### Table of density of states near the Fermi level, volume per atom and density for crystals of space group Cmmm that contain platinum

Calculations with r2SCAN in the unnamed plane-wave code yield the density of states near the Fermi level, volume per atom and density of 6 crystals of space group Cmmm that contain platinum, which the table collects.

```json
[
  {"crystal": "Al4Ni3Pt", "DOS within 0.2 eV of the Fermi level (states/eV per atom)": 0.368, "volume per atom (Å³)": 12.418, "density (g/cm³)": 8.01},
  {"crystal": "Al3PtRu2", "DOS within 0.2 eV of the Fermi level (states/eV per atom)": 0.218, "volume per atom (Å³)": 13.473, "density (g/cm³)": 9.82},
  {"crystal": "Al3Pt5", "DOS within 0.2 eV of the Fermi level (states/eV per atom)": 0.292, "volume per atom (Å³)": 14.554, "density (g/cm³)": 15.07},
  {"crystal": "CuPt3", "DOS within 0.2 eV of the Fermi level (states/eV per atom)": 0.777, "volume per atom (Å³)": 14.463, "density (g/cm³)": 18.62},
  {"crystal": "PdPt3", "DOS within 0.2 eV of the Fermi level (states/eV per atom)": 1.771, "volume per atom (Å³)": 15.161, "density (g/cm³)": 18.94},
  {"crystal": "Pt3Rh", "DOS within 0.2 eV of the Fermi level (states/eV per atom)": 1.781, "volume per atom (Å³)": 14.907, "density (g/cm³)": 19.16}
]
```

In most cases, where the volume per atom is larger, the density is higher too. Al3Pt5 and CuPt3 depart from this pattern. The volume per atom is larger for Al3Pt5 (14.554 Å³) than for CuPt3 (14.463 Å³), yet the density of Al3Pt5, at 15.07 g/cm³, is lower than the 18.62 g/cm³ found for CuPt3.

Dividing the mean atomic mass by the volume per atom yields the density. If the mass is given in u and the volume in Å³, the result times 1.6605 is the density in g/cm³. No crystal here exceeds PdPt3 in volume per atom, and none falls below Al4Ni3Pt. A mean volume per atom of 13.482 Å³ is found for the 3 crystals that contain aluminium, compared with 14.844 Å³ for the rest.